# Calculated distance to the site's neighbours and change in volume per atom of point defects in crystals that contain silicon

Calculated distance to the site's neighbours and change in volume per atom are tabulated for 9 point defects in crystals that contain silicon. Calculations were done with PBE in VASP 6.6.1.

```
crystal    crystal structure                      defect  mean distance to neighbours (Å)  change in volume (%)
ZnSiN2                  P3m1  Cu-doped, cell of 36 atoms                             2.00                 -0.58
WMoSi4                    P2                     4.17% P                             2.63                  0.11
Ta2Si3C5                P3m1                        5% B                             2.10                  0.71
PdPt3Si4                  Pm  Au-doped, cell of 32 atoms                             2.74                  0.92
Si2GeSn                 P3m1  Bi-doped, cell of 32 atoms                             2.76                  1.02
HfNbSi2O8              I-4m2  Ge-doped, cell of 36 atoms                             1.74                  1.33
TiTaSi2                 Immm  Sb-doped, cell of 32 atoms                             2.96                  2.40
SiGeO4                    C2   F-doped, cell of 36 atoms                             1.79                  3.08
MoSiC2                P6_3mc  As-doped, cell of 32 atoms                             2.47                  3.52
```

Knowing the change in volume per atom of a crystal here says little about its distance to the site's neighbours. Of all entries, As-doped MoSiC2 has the largest change in volume per atom (3.52 %) and Cu-doped ZnSiN2 the smallest (-0.58 %).